This table gives calculated values of the density and mean nearest-neighbour distance for 15 crystals that contain germanium. The calculations used r2SCAN and were carried out in VASP. The mean atomic mass requires no calculation of the crystal, since it is fixed by the chemical formula.

| crystal | structure | density (g/cm³) | mean atomic mass (u) | mean nearest-neighbour distance (Å) |
|---|---|---|---|---|
| KAgGeS3 | P2_1 | 3.45 | 52.6 | 2.41 |
| SiGeSe2S2 | P1 | 3.53 | 53.8 | 2.20 |
| Co3PdSi3Ge | R3 | 7.77 | 55.0 | 2.34 |
| ZrSi5Ge6 | Cm | 4.36 | 55.6 | 2.41 |
| Si3Ge5 | Pmm2 | 4.29 | 55.9 | 2.40 |
| ZrSi3Ge4 | Pmm2 | 4.13 | 58.2 | 2.44 |
| HfGeO3 | Amm2 | 7.24 | 59.8 | 1.94 |
| BaAlGeF | P4/nmm | 4.82 | 64.0 | 2.62 |
| Cu2Ge | Pnma | 8.48 | 66.6 | 2.56 |
| SiGe2Sn | P-4m2 | 4.88 | 73.0 | 2.49 |
| GeSn3C2 | P6_3mc | 6.32 | 75.5 | 2.27 |
| TaWSi2Ge2 | F222 | 10.44 | 94.4 | 2.54 |
| MnCoAuGe | F-43m | 10.63 | 95.9 | 2.69 |
| Pd4Pt2Ge3 | Amm2 | 12.48 | 114.9 | 2.52 |
| Ge4SnPb3 | P-43m | 6.84 | 128.9 | 2.71 |

As a rule, though with some deviations, the crystals whose mean nearest-neighbour distance is larger are also those whose mean atomic mass is higher. A counterexample is provided by KAgGeS3 and HfGeO3. With a mean nearest-neighbour distance of 2.41 Å, KAgGeS3 exceeds the 1.94 Å of HfGeO3 in this respect, yet its mean atomic mass is lower: 52.6 u, as opposed to 59.8 u for HfGeO3. The values of the mean nearest-neighbour distance span the interval between 1.94 Å, found for HfGeO3, and 2.71 Å, found for Ge4SnPb3.